Table of mean nearest-neighbour distance and surface energy for a set of films that contain copper

Here are 11 films that contain copper with their mean nearest-neighbour distance and surface energy. Every value was computed with PET-OMAD-S, and the runs were done in UPET.

| crystal | crystal structure | film | mean nearest-neighbour distance (Å) | surface energy (J/m²) |
|---|---|---|---|---|
| LaCu2Sn2(100) | P4/nmm | 9.0 Å | 2.679 | 0.836 |
| LiInCuAu(110) | F-43m | 8.8 Å | 2.650 | 0.878 |
| CuAuPdSn2(11-20) | P3m1 | 4.4 Å | 2.645 | 0.756 |
| AlInCu(110) | half-Heusler | 10.8 Å | 2.575 | 1.033 |
| Al2CuAg(010) | Cm | 7.4 Å | 2.571 | 1.209 |
| AlCu2Ag2(110) | I4mm | 6.3 Å | 2.530 | 1.202 |
| ScCuSi(10-10) | P-62m | 5.5 Å | 2.519 | 1.998 |
| Al3Cu2(0001) | P-3m1 | 5.1 Å | 2.508 | 1.209 |
| LuCuS2(11-20) | P3m1 | 5.7 Å | 2.320 | 0.791 |
| GaCuSeS(010) | Cc | 7.8 Å | 2.263 | 0.419 |
| AlCuO2(10-10) | P6_3/mmc | 7.4 Å | 1.844 | 1.034 |

Across this set, knowing the surface energy of a crystal says little about its mean nearest-neighbour distance.